The table lists electron affinity and band gap for 8 films with (100) faces, calculated with optB86b-vdW in VASP 6.6.1. Structural relaxation used a different method, PBEsol.

| crystal | crystal structure | film | electron affinity (eV) | band gap (eV) |
|---|---|---|---|---|
| NaN3(100) | C2/m | 17.7 Å | 1.617 | 4.02 |
| Si2Ge3Sn(100) | I-4m2 | 8.1 Å, H-capped | 3.639 | 0.85 |
| YVO4(100) | I4_1/amd | 3.6 Å | 3.848 | 3.31 |
| ZnCd4Se2S3(100) | Imm2 | 4.1 Å | 3.941 | 2.08 |
| Pb5TeSe4(100) | C2/m | 12.6 Å | 4.085 | 0.66 |
| Al6SbAsP4(100) | – | 8 Å, Sb at the surface | 4.433 | 1.19 |
| Ga2O3(100) | C2/m | 11.9 Å | 4.928 | 2.28 |
| TiO2(100) | P4_2/mnm | 6.9 Å | 5.829 | 2.15 |

The electron affinity does not follow the band gap in any clear way. The electron affinity is largest for TiO2(100), at 5.829 eV, and smallest for NaN3(100), at 1.617 eV.